Table of Poisson's ratio, elastic constant C12 and lattice parameter c for crystals of space group P4/mmm that contain fluorine

For 12 crystals of space group P4/mmm that contain fluorine, Poisson's ratio, elastic constant C12 and lattice parameter c were calculated with PBE using VASP 6.6.1 and are tabulated below.

```
crystal	Poisson's ratio	C12 (GPa)	c (Å)
SrCdF4	0.3778	66.86	5.6940
Li2ClF	0.2355	10.53	4.6397
ZnSnPF	0.3214	28.63	4.7682
ScH2F	0.2912	4.23	4.0497
Ag2ClF	0.4401	41.84	5.1259
Na2ClF	0.2442	19.88	5.2840
GaH2F	0.2414	14.22	3.9844
CuSnPF	0.2810	34.38	4.5274
CaPbF4	0.3251	57.36	5.8346
InH2F	0.2875	12.83	4.3484
CdPbF4	0.3908	67.76	5.8215
K2ClF	0.2596	17.08	6.0175
```

Poisson's ratio and elastic constant C12 tend to rise together. Compared with Na2ClF, ScH2F has the higher Poisson's ratio (0.2912 against 0.2442), yet its elastic constant C12 of 4.23 GPa is lower than the 19.88 GPa of Na2ClF.

The Poisson's ratio is highest for Ag2ClF (0.4401) and lowest for Li2ClF (0.2355). With Poisson's ratio values of 0.3214 and 0.3251, ZnSnPF and CaPbF4 are close, yet their elastic constant C12 differs clearly: 28.63 GPa against 57.36 GPa. With only one element changing down its group, the Poisson's ratio increases throughout: Li2ClF 0.2355, Na2ClF 0.2442, K2ClF 0.2596.